## Calculated volume per atom, band gap and density of crystals that contain potassium

The table below gives the volume per atom, band gap and density for 14 crystals that contain potassium. All values were obtained from optB88-vdW calculations carried out in CP2K 2026.2.

```
crystal	structure	volume per atom (Å³)	band gap (eV)	density (g/cm³)
KLaTi2O6	Fm-3m	12.0	1.69	5.096
KLaTi2O6	Amm2	12.1	1.92	5.059
K3NaS2O8	P-3m1	14.5	5.54	2.724
K2PdO2	Immm	16.3	1.40	4.405
KAgF4	I4/mcm	16.5	1.72	3.733
KAuF4	I4/mcm	17.2	2.27	5.016
KBrF4	I4/mcm	17.7	2.99	3.055
KAg2PS4	I-42m	22.9	0.89	3.754
K2PdSe2	Immm	27.1	0.72	4.191
KAuCl4	P2_1/c	27.4	1.06	3.816
KYI2F2	R3m	27.7	0.00	4.194
KScI2N2	P4/mbm	30.7	0.00	3.295
KSe	P-62m	34.4	0.54	2.846
KLiSn4I10	I422	38.8	1.50	4.787
```

A larger volume per atom is, for most of the crystals, accompanied by a smaller band gap. For KBrF4 and KLaTi2O6 (Fm-3m) the trend is reversed: KBrF4 has the larger volume per atom of the two (17.7 Å³ against 12.0 Å³), while its band gap is larger (2.99 eV against 1.69 eV). Averaged over the 4 crystals that contain oxygen, the band gap is 2.64 eV, against 1.17 eV for the others.